**Crystals that contain hafnium: computed elastic constant C11 and Debye temperature**

Below are the elastic constant C11 and Debye temperature of 14 crystals that contain hafnium. These were computed, not measured. We used SevenNet-l3i5 as run in SevenNet 0.13.0.

| crystal | structure | C11 (GPa) | elastic Debye temperature (K) |
|---|---|---|---|
| Hf3Ta3Al6C10 | P-3m1 | 375.1 | 525.1 |
| HfNiGe | half-Heusler | 196.6 | 250.7 |
| ZrHf2SnS8 | R3m | 124.4 | 252.4 |
| Zr3HfN4 | P4/mmm | 402.7 | 539.8 |
| Zr2HfN3 | P-3m1 | 413.2 | 530.2 |
| ZrHfSiGeO8 | I-4 | 373.5 | 550.7 |
| Hf3Ta3C2N | P3 | 284.2 | 310.6 |
| HfPbO2F2 | R3m | 150.2 | 287.6 |
| HfGeO4 | I4_1md | 383.8 | 521.9 |
| HfNbCN | P4/mmm | 471.5 | 524.4 |
| Hf3Co3Si2Ge | P-6 | 236.8 | 324.1 |
| BaSr2Hf3O9 | P-3m1 | 284.5 | 480.4 |
| ZrHfTaN3 | P3m1 | 400.5 | 411.4 |
| HfTi2Pb3O9 | P4mm | 194.0 | 244.1 |

A higher Debye temperature generally went with a higher elastic constant C11. This was a tendency, not a strict rule. The tendency failed for ZrHfSiGeO8 and HfNbCN. ZrHfSiGeO8 had a higher Debye temperature (550.7 K against 524.4 K). But its elastic constant C11 of 373.5 GPa was lower than the 471.5 GPa of HfNbCN. Among the crystals that contain nitrogen, 5 in all, the elastic constant C11 averaged 394.4 GPa. The remaining crystals averaged 257.7 GPa. The elastic constant C11 ranged from 124.4 GPa for ZrHf2SnS8 to 471.5 GPa for HfNbCN.

These calculations did not show whether every crystal here can be made. Some exist only on paper.